Listed below are 7 tungsten vacancies together with their outward shift of the neighbours and maximum shift of a host atom. Each value comes from a calculation with EAM in LAMMPS 22 Jul 2025.

```
crystal  crystal structure                                                                defect  mean outward shift of neighbours (Å)  max. shift of a host atom (Å)
ZrW2           cubic Laves                                           W vacancy, cell of 23 atoms                                -0.121                          0.140
TaCoW2               F-43m                    W vacancy (next to 4 Co and 4 W), cell of 31 atoms                                -0.074                          0.129
Ta3W4                   R3                             W vacancy (site 2 of 2), cell of 34 atoms                                -0.075                          0.126
W3Mo5                 Pmmm                    W vacancy (next to 6 Mo and 2 W), cell of 31 atoms                                -0.056                          0.086
W4Mo3               I4/mmm                            W vacancy (next to 8 Mo), cell of 34 atoms                                -0.059                          0.085
TaW2                  Fmmm  W vacancy, −1.2% biaxial strain in the (001) plane, cell of 35 atoms                                -0.006                          0.083
W6Mo                  C2/m                    W vacancy (next to 1 Mo and 7 W), cell of 27 atoms                                -0.053                          0.075
```

At the upper end of the outward shift of the neighbours values is the W vacancy in TaW2, with -0.006 Å. At the lower end is the W vacancy in ZrW2, with -0.121 Å. The maximum shift of a host atom and the outward shift of the neighbours mostly move in opposite directions. A crystal with a larger maximum shift of a host atom usually has a smaller outward shift of the neighbours. One exception: the W vacancy in TaCoW2 has a larger maximum shift of a host atom than the W vacancy in Ta3W4 (0.129 Å against 0.126 Å), while the outward shift of the neighbours of the W vacancy in TaCoW2 is larger (-0.074 Å against -0.075 Å).